Crystals of three elements: formation energy, volume per atom and maximum zone-centre phonon frequency without LO shift

Here we give the formation energy, volume per atom and maximum zone-centre phonon frequency without LO shift of 15 crystals of three elements. The values come from AM05 calculations in SIESTA 5.4.2.

| crystal | formation energy (eV/atom) | volume per atom (Å³) | max. phonon at Γ, no LO shift (cm⁻¹) |
|---|---|---|---|
| BaSrH4 (P4/mmm) | -0.58 | 18.675 | 965 |
| CsS3Cl (R3m) | -0.50 | 40.639 | 503 |
| TiMoN2 (P6_3/mmc) | -1.30 | 9.628 | 632 |
| VSnS4 (Cmmm) | -0.42 | 20.642 | 358 |
| AgAu3O2 (R-3m) | 0.11 | 17.328 | 570 |
| K2SnO2 (Immm) | -1.13 | 20.714 | 333 |
| Na3Li2Cl5 (C2/m) | -1.89 | 20.649 | 288 |
| TiNbN2 (C2/m) | -1.72 | 9.945 | 597 |
| LaAl3Hg (I4mm) | -0.48 | 21.227 | 360 |
| MgV2O6 (C2/m) | -2.57 | 12.967 | 998 |
| ZrTiH2 (Pmmm) | -0.45 | 11.228 | 1399 |
| TlCu2Br3 (Cmcm) | -0.46 | 27.369 | 217 |
| MgSn2Bi2 (R-3m) | -0.01 | 29.854 | 163 |
| Na2NiO2 (I4/mmm) | -1.04 | 19.028 | 833 |
| MgHg2O3 (Cmc2_1) | -1.24 | 15.125 | 572 |

- As a rule, the volume per atom is smaller where the maximum zone-centre phonon frequency without LO shift is higher. The rule does not always hold.
- Among the departures from this tendency is CsS3Cl. Its maximum zone-centre phonon frequency without LO shift of 503 cm⁻¹ exceeds the 288 cm⁻¹ of Na3Li2Cl5, whereas its volume per atom (40.639 Å³) is larger than the 20.649 Å³ found for Na3Li2Cl5.
- The mean maximum zone-centre phonon frequency without LO shift is 285 cm⁻¹ for the 3 crystals that contain tin, and 661 cm⁻¹ for the rest.